### Work function and density of states near the Fermi level of films that contain nickel

Below are work function and density of states near the Fermi level of 6 films that contain nickel, calculated with WC using SIESTA. The crystal structures used here were relaxed with PBEsol first.

```
crystal          crystal structure    film  work function (eV)  DOS within 0.2 eV of the Fermi level (states/eV per atom)
NiSi(100)                     Pnma  10.3 Å                 4.7                                                      0.383
NiSbSe(001)                  P2_13  12.1 Å                 4.6                                                      0.466
Co2NiSi6(100)               I4/mmm   3.8 Å                 4.7                                                      0.505
SrCaNi4As4(010)               C2/m   8.2 Å                 3.7                                                      0.581
Hf2NiRu(110)                P4/mmm   4.5 Å                 3.6                                                      0.594
CoNi4(001)                    C2/m  10.5 Å                 4.4                                                      1.494
```

The density of states near the Fermi level and the work function tend to move in opposite directions: higher density of states near the Fermi level, smaller work function. An exception: Co2NiSi6(100) has a higher density of states near the Fermi level than NiSbSe(001) (0.505 states/eV per atom, 0.466 states/eV per atom), and still its work function is larger (4.7 eV, 4.6 eV). At 1.494 states/eV per atom, the density of states near the Fermi level of CoNi4(001) is the highest here. The density of states near the Fermi level of NiSi(100), 0.383 states/eV per atom, is the lowest.